Calculated with PBEsol in the unnamed plane-wave code: lattice parameter a and c-axis Drude plasma energy for 9 crystals of space group P-62m that contain tantalum.

```
crystal  a (Å)  c-axis Drude plasma energy (eV)
TaW2N3   4.977                            6.536
TaMo2N3  4.982                            5.676
Ta2WN3   5.153                            5.408
ScTa5    5.112                            4.081
TaC      5.244                            3.277
TaN      5.178                            3.276
Ta2NbN3  5.184                            3.209
Ta2VN3   5.081                            2.981
TaAs     6.431                            2.507
```

Crystals with a larger lattice parameter a mostly have a lower c-axis Drude plasma energy, with some exceptions. TaC and Ta2VN3 go against this: TaC has the larger lattice parameter a (5.244 Å against 5.081 Å) but the higher c-axis Drude plasma energy (3.277 eV against 2.981 eV). TaW2N3 has the highest c-axis Drude plasma energy at 6.536 eV. TaAs has the lowest c-axis Drude plasma energy at 2.507 eV. Ta2WN3 and Ta2NbN3 differ little in lattice parameter a, 5.153 Å against 5.184 Å, yet clearly in c-axis Drude plasma energy, 5.408 eV against 3.209 eV. C-axis Drude plasma energy averages 4.514 eV over the 6 crystals that contain nitrogen and 3.288 eV over the remaining ones.